Computed gap between filled and empty levels and maximum atomic spin moment of point defects in crystals that contain silicon

Using GPAW with r2SCAN, we calculated the gap between filled and empty levels and maximum atomic spin moment of 8 point defects in crystals that contain silicon, and the results are collected in the table. Before the calculations, each structure was relaxed with PBE.

| crystal | crystal structure | defect | gap between filled and empty levels (eV) | max. spin moment of an atom (μB) |
|---|---|---|---|---|
| Zn2SiO4 | I-42d | Zn vacancy, cell of 27 atoms | 0.0 | 0.173 |
| SiC | zinc blende | In-doped, cell of 54 atoms | 0.0 | 0.052 |
| Si2GeO6 | C2 | Bi-doped, cell of 36 atoms | 0.9 | 0.135 |
| SiO2 | C2 | Si vacancy (site 2 of 3), cell of 23 atoms | 1.0 | 0.541 |
| Si3Ge3N8 | Pm | 12.5% C | 0.8 | 0.244 |
| Zn4SiSnO8 | F-43m | Zn vacancy, cell of 27 atoms | 0.0 | 0.142 |
| Co3IrSi4 | R3 | Si-on-Ir antisite, cell of 32 atoms | 0.0 | 0.129 |
| SiGe2PbO8 | C2 | 12.5% N | 1.9 | 0.358 |

- Maximum atomic spin moment and gap between filled and empty levels tend to rise together here: where the maximum atomic spin moment is larger, the gap between filled and empty levels is usually larger too.
- For the Zn vacancy in Zn2SiO4 (maximum atomic spin moment 0.173 μB, gap between filled and empty levels 0.0 eV) and Bi-doped Si2GeO6 (maximum atomic spin moment 0.135 μB, gap between filled and empty levels 0.9 eV), the tendency fails: the larger maximum atomic spin moment belongs to the Zn vacancy in Zn2SiO4, yet its gap between filled and empty levels is smaller.
- Splitting the table, the 3 crystals that contain germanium average 1.2 eV in gap between filled and empty levels, while the others average 0.2 eV.